### Computed formation energy, bulk modulus, maximum zone-centre phonon frequency without LO shift and elastic constant C44 across crystals that contain cobalt

For 13 crystals that contain cobalt, we calculated the formation energy, bulk modulus, maximum zone-centre phonon frequency without LO shift and elastic constant C44 with PET-OMat-S as implemented in UPET.

| crystal | formation energy (eV/atom) | bulk modulus (GPa) | max. phonon at Γ, no LO shift (cm⁻¹) | C44 (GPa) |
|---|---|---|---|---|
| Mn2Co5Pt (P4/mmm) | 0.04 | 156.96 | 260 | 158.96 |
| ScCo3P2 (P6/mmm) | -0.75 | 179.77 | 416 | 76.07 |
| CoAgMo6 (Pm-3) | 0.26 | 223.11 | 255 | 46.93 |
| Fe2Co3Ni2 (I4mm) | 0.01 | 169.75 | 297 | 89.65 |
| CoNiSn2 (P4/mmm) | 0.08 | 104.77 | 168 | 6.18 |
| NbCoB (P-62m) | -0.52 | 249.30 | 525 | 173.95 |
| Co3Pd2 (P-3m1) | 0.07 | 181.27 | 276 | 43.19 |
| Fe2Co3Ag3 (P4mm) | 0.23 | 121.68 | 234 | 63.87 |
| Ti3Co4Ag (R-3m) | -0.26 | 160.56 | 289 | 45.21 |
| ZnCo4NiS8 (F-43m) | -0.48 | 107.80 | 397 | 36.79 |
| MnFeCo3Pd3 (R-3m) | 0.02 | 160.12 | 287 | 61.39 |
| FeCoN2 (P-4m2) | -0.10 | 258.84 | 611 | 54.91 |
| MnCoPt2 (P3m1) | -0.04 | 169.18 | 255 | 31.53 |

The formation energy is highest for CoAgMo6 and lowest for ScCo3P2. On the whole, the formation energy and the maximum zone-centre phonon frequency without LO shift move in opposite directions, with a higher formation energy mostly matching a lower maximum zone-centre phonon frequency without LO shift. Co3Pd2 and MnCoPt2 run against this tendency. Co3Pd2 has the higher formation energy of the two (0.07 eV/atom against -0.04 eV/atom), yet its maximum zone-centre phonon frequency without LO shift is higher (276 cm⁻¹ against 255 cm⁻¹).